Crystals of space group I-4m2: elastic constant C33, elastic constant C12 and elastic constant C11

For 10 crystals of space group I-4m2, the elastic constant C33, elastic constant C12 and elastic constant C11 given below were obtained from PBE calculations carried out in VASP.

```
crystal,C33 (GPa),C12 (GPa),C11 (GPa)
AlIn2As3,79,22.6,99.9
Zn2HgTe2Se,59,21.8,74.1
Be2HgTe2Se,83,23.0,91.3
ZnCd2Se3,65,26.1,77.3
Al5As2P3,116,29.6,144.0
Al4GaP5,125,30.9,154.6
ZnCd2S3,77,31.2,92.0
In3As2P,75,22.6,93.2
ZnCd2Te3,51,19.5,62.2
Si4GeC5,365,17.7,474.6
```

With 365 GPa, Si4GeC5 has the highest elastic constant C33 of all entries, whereas the elastic constant C33 of ZnCd2Te3, 51 GPa, is the lowest. A higher elastic constant C11 is, for most entries, accompanied by a higher elastic constant C33. In3As2P and Be2HgTe2Se run counter to this tendency. With 93.2 GPa, In3As2P has a higher elastic constant C11 than Be2HgTe2Se with 91.3 GPa, but a lower elastic constant C33: 75 GPa compared with 83 GPa. Down the group, the elastic constant C33 falls at each step: ZnCd2S3 77 GPa, ZnCd2Se3 65 GPa, ZnCd2Te3 51 GPa.